Fermi velocity and density of states near the Fermi level of crystals that contain zinc: Calculated Values

The Fermi velocity and density of states near the Fermi level of 6 crystals that contain zinc were computed in ABINIT at the PBEsol level and are listed here. The geometries used here were relaxed with PBE in an earlier step.

| crystal | structure | mean Fermi velocity (×10⁵ m/s) | DOS within 0.2 eV of the Fermi level (states/eV per atom) |
|---|---|---|---|
| ZnNiRuSn | P4mm | 4.9 | 0.4 |
| ZnNi | P4/mmm | 7.2 | 0.3 |
| ZnSnTe2 | P4/mmm | 7.1 | 0.6 |
| ZnCuS2 | P-4m2 | 3.3 | 0.7 |
| ZnFeNiSn | P4mm | 2.9 | 0.8 |
| ZnSnSe2 | P4/mmm | 5.6 | 0.5 |

The highest density of states near the Fermi level in the table belongs to ZnFeNiSn, at 0.8 states/eV per atom, and the lowest to ZnNi, at 0.3 states/eV per atom. Crystals with a higher density of states near the Fermi level mostly have a lower Fermi velocity. Compare ZnSnTe2 with ZnNiRuSn: the density of states near the Fermi level is 0.6 states/eV per atom against 0.4 states/eV per atom, while the Fermi velocity is 7.1 ×10⁵ m/s against 4.9 ×10⁵ m/s, so ZnSnTe2 has the higher Fermi velocity despite the higher density of states near the Fermi level.